## Calculated mean nearest-neighbour distance, effective hole mass and effective electron mass for a set of crystals that contain selenium

For 12 crystals that contain selenium, mean nearest-neighbour distance, effective hole mass and effective electron mass were calculated with PBEsol+D3 in SIESTA 5.4.2 and are tabulated below.

```
crystal	structure	mean nearest-neighbour distance (Å)	hole mass (mₑ)	electron mass (mₑ)
Al4Te2SeS	P3m1	2.523	0.3	0.448
Mg4SeO3	Pm-3m	2.323	0.6	0.245
MgSe	zinc blende	2.564	0.5	0.187
Mg3Zn3SeO5	R32	2.006	0.8	0.182
MgZn4SeS4	R3m	2.340	0.4	0.175
Zn3SeS2	I-4m2	2.317	0.3	0.157
Mg2HgSe2S	I-4m2	2.518	0.4	0.138
MgZnSe2	R3m	2.473	0.3	0.130
Mg2HgTe2Se	I-4m2	2.690	0.3	0.100
In2SeS	P6_3mc	2.587	0.2	0.093
Cd5Te4Se	I-4	2.705	0.2	0.063
Zn2HgTe2Se	I-4m2	2.592	0.1	0.038
```

Among these crystals, Cd5Te4Se shows the largest mean nearest-neighbour distance and Mg3Zn3SeO5 the smallest, with 2.705 Å and 2.006 Å. Where the mean nearest-neighbour distance is larger, the effective hole mass is usually smaller. MgSe and Zn3SeS2 run against this trend. The mean nearest-neighbour distance of MgSe is larger (2.564 Å against 2.317 Å), but its effective hole mass is larger (0.5 mₑ against 0.3 mₑ). The mean nearest-neighbour distance barely separates Mg4SeO3 (2.323 Å) from Zn3SeS2 (2.317 Å), whereas the effective hole mass does: 0.6 mₑ against 0.3 mₑ.

Some of these crystals exist only on paper, and calculations of this kind do not show whether all can be made.